# Films with (11-20) faces compared by work function, surface energy and mean nearest-neighbour distance

Here we collect calculated work function, surface energy and mean nearest-neighbour distance for 7 films with (11-20) faces. The calculations used PBEsol and were run in Quantum ESPRESSO 7.5.

| crystal | crystal structure | film | work function (eV) | surface energy (J/m²) | mean nearest-neighbour distance (Å) |
|---|---|---|---|---|---|
| ZrB2(11-20) | P6/mmm | 4.7 Å | 4.0 | 3.7 | 1.999 |
| TiN(11-20) | WC type | 10.1 Å | 3.8 | 2.6 | 2.043 |
| CdSiAs2(11-20) | R3m | 6.1 Å | 5.1 | 0.4 | 2.411 |
| PdSe(11-20) | NiAs type | 3.8 Å | 4.7 | 0.6 | 2.474 |
| TaP(11-20) | WC type | 9.9 Å | 4.2 | 2.9 | 2.480 |
| In2AsP(11-20) | R-3m | 9.8 Å | 4.6 | 0.7 | 2.687 |
| AgAu(11-20) | WC type | 8.6 Å | 4.7 | 1.2 | 2.772 |

Crystals with a larger work function mostly have a lower surface energy, though this is a tendency and not a strict rule. Compare ZrB2(11-20) with TiN(11-20). Although ZrB2(11-20) has the larger work function (4.0 eV versus 3.8 eV), its surface energy of 3.7 J/m² is higher than the 2.6 J/m² of TiN(11-20). Of all the crystals listed, ZrB2(11-20) has the highest surface energy, at 3.7 J/m². The lowest value belongs to CdSiAs2(11-20), at 0.4 J/m².